**Table of band gap and mean nearest-neighbour distance for crystals that contain aluminium**

Using revPBE+D3(BJ) in CP2K, we calculate the band gap and mean nearest-neighbour distance for each of 6 crystals that contain aluminium. The table shows the values. revPBE+D3(BJ) usually gives band gaps smaller than those measured.

```
crystal,structure,band gap (eV),mean nearest-neighbour distance (Å)
AlCl3,C2/m,5.10,2.3217
RbAlGeO4,P6_3,3.93,1.9380
AlN,WC type,0.21,2.0508
Ba3Ca3AlBiO2,P-4m2,0.00,2.7250
AlB2P2N,Imm2,0.00,1.8502
Al2InP2N,P3m1,0.00,2.2300
```

Of all entries, Ba3Ca3AlBiO2 shows the largest mean nearest-neighbour distance (2.7250 Å) and AlB2P2N the smallest mean nearest-neighbour distance (1.8502 Å). No clear tendency connects band gap and mean nearest-neighbour distance in the table.